## Density, lattice parameter a and band gap across crystals of space group P-43m that contain arsenic

The values in this table are density, lattice parameter a and band gap for 9 crystals of space group P-43m that contain arsenic, calculated in ABINIT at the PBE level. Unlike the other columns, the mean atomic mass does not depend on the calculations. It is given by the formula.

| crystal | density (g/cm³) | a (Å) | band gap (eV) | mean atomic mass (u) |
|---|---|---|---|---|
| Al4Sb3As | 4.0 | 6.10 | 0.7 | 69 |
| GaIn3As4 | 5.3 | 6.08 | 0.0 | 89 |
| AlIn3As4 | 5.0 | 6.07 | 0.0 | 84 |
| Ga3InAs4 | 5.1 | 5.86 | 0.0 | 78 |
| Al3InAs4 | 4.1 | 5.84 | 1.1 | 62 |
| Al4As3P | 3.3 | 5.67 | 1.4 | 45 |
| Al4AsP3 | 2.7 | 5.56 | 1.3 | 34 |
| InB3As4 | 5.3 | 5.19 | 0.0 | 56 |
| Al4AsN3 | 3.5 | 4.74 | 0.0 | 28 |

On the whole, the mean atomic mass rises along with the lattice parameter a: where the lattice parameter a is larger, the mean atomic mass is usually higher too. The trend does not hold everywhere. Al4Sb3As has a larger lattice parameter a than AlIn3As4 (6.10 Å vs. 6.07 Å), and still its mean atomic mass (69 u) is lower than that of AlIn3As4 (84 u). At the top end of the lattice parameter a column sits Al4Sb3As with 6.10 Å. At the bottom end sits Al4AsN3 with 4.74 Å.